Computed mean nearest-neighbour distance, band gap, shear modulus and elastic constant C33 for a set of crystals of space group P3m1

Listed below are 15 crystals of space group P3m1 together with their mean nearest-neighbour distance, band gap, shear modulus and elastic constant C33, as calculated with HSE06 in the unnamed plane-wave code.

```
crystal    mean nearest-neighbour distance (Å)  band gap (eV)  shear modulus (GPa)  C33 (GPa)
AlB2SbP2                                 2.123            1.0                82.51     273.58
ScAgS2                                   2.518            2.6                23.46     119.91
ZrTa2SiC4                                2.010            0.0                61.47     259.31
MgTiN2                                   2.016            2.6                43.12     438.78
NbVN2                                    1.876            0.0                59.16     538.39
ZrCdN2                                   2.187            2.4                65.64     343.07
ZrZnN2                                   2.040            3.2                91.87     368.15
ZrCuN2                                   2.027            0.0                42.87     314.22
AgGaS2                                   2.446            1.8                16.09     175.58
AlB2SbAs2                                2.204            1.0                74.13     242.52
MgZrN2                                   2.082            3.3                75.05     361.40
Ta2NbSiC4                                2.001            0.0                90.77     357.66
AlWN2                                    1.888            0.0               112.81     623.70
VMoSi2C4                                 1.898            0.0                72.93     457.44
GaB2SbAs2                                2.146            1.0                76.63     246.27
```

There is a general tendency for the elastic constant C33 to be lower where the mean nearest-neighbour distance is larger. A counterexample is provided by MgZrN2 and ZrTa2SiC4. With a mean nearest-neighbour distance of 2.082 Å, MgZrN2 lies above ZrTa2SiC4 at 2.010 Å, but its elastic constant C33, at 361.40 GPa, is higher than the 259.31 GPa found for ZrTa2SiC4.

Averaged over the 7 crystals that contain nitrogen, the elastic constant C33 is 426.82 GPa, compared with 266.53 GPa for the remaining ones. Of the crystals in the table, AlWN2 has the highest elastic constant C33, at 623.70 GPa, and ScAgS2 the lowest, at 119.91 GPa.